Here are 12 crystals that contain nitrogen with their formation energy, volume per atom and density. The values come from PET-MAD-S 1.6 calculations run in UPET 0.3.1. The mean atomic mass column isn't a calculated result. It follows directly from the formula.

\begin{tabular}{lrrrr}
\hline
crystal & mean atomic mass (u) & formation energy (eV/atom) & volume per atom (Å³) & density (g/cm³) \\
\hline
In2C3N6 (R-3c) & 32 & -0.10 & 13.926 & 3.79 \\
Sr2NCl (R-3m) & 56 & -1.71 & 23.203 & 4.02 \\
Al5Ga3N8 (P3m1) & 29 & -1.28 & 10.783 & 4.39 \\
LaN2 (fluorite) & 56 & 0.24 & 15.922 & 5.80 \\
Zr2TiN (P6\_3/mmc) & 61 & -0.92 & 17.013 & 5.96 \\
V4N (Pm-3m) & 44 & -0.50 & 11.958 & 6.05 \\
Ga6AsN5 (P31m) & 47 & -0.47 & 12.868 & 6.06 \\
V2N (I4\_1/amd) & 39 & -1.04 & 10.529 & 6.09 \\
HfBN2Cl (I-4m2) & 51 & -1.38 & 13.564 & 6.19 \\
ScInN2 (R-3m) & 47 & -1.08 & 11.904 & 6.55 \\
GaInN2 (Pmn2\_1) & 53 & -0.35 & 13.332 & 6.62 \\
ZrNbN2 (Imma) & 53 & -1.53 & 11.487 & 7.67 \\
\hline
\end{tabular}

The formation energy runs from -1.71 eV/atom for Sr2NCl up to 0.24 eV/atom for LaN2. Formation energy and density show no clear connection in this set of crystals.